Calculations with PBEsol in Quantum ESPRESSO supplied the gap between filled and empty levels and defect formation energy shown here for 6 point defects in crystals that contain arsenic.

```
crystal	crystal structure	defect	gap between filled and empty levels (eV)	defect formation energy (eV)
Ga5SbAs4	Cm	As-on-Ga antisite (site 5 of 5), cell of 30 atoms	0.424	1.55
GaAs	wurtzite	O interstitial, cell of 37 atoms	0.484	-0.89
Ca3Ag3As2P	P-62m	Ag-on-Ca antisite, cell of 27 atoms	0.000	3.24
In6SbAs2P3	P-4m2	In vacancy (site 3 of 3), cell of 23 atoms	0.000	3.67
Ga3As2P	P3m1	P-on-Ga antisite (site 3 of 6), cell of 36 atoms	0.000	2.44
Al2Ga4As3P3	P3m1	P-on-Al antisite (next to 4 P), cell of 36 atoms	0.098	2.72
```

Across the table, defect formation energy mostly falls as gap between filled and empty levels increases, so a larger gap between filled and empty levels tends to mean a lower defect formation energy. For the P-on-Al antisite in Al2Ga4As3P3 (gap between filled and empty levels 0.098 eV, defect formation energy 2.72 eV) and the P-on-Ga antisite in Ga3As2P (gap between filled and empty levels 0.000 eV, defect formation energy 2.44 eV), the tendency fails: the larger gap between filled and empty levels belongs to the P-on-Al antisite in Al2Ga4As3P3, yet its defect formation energy is higher. Defect energies here are for neutral defects, with atoms exchanged with the pure elements.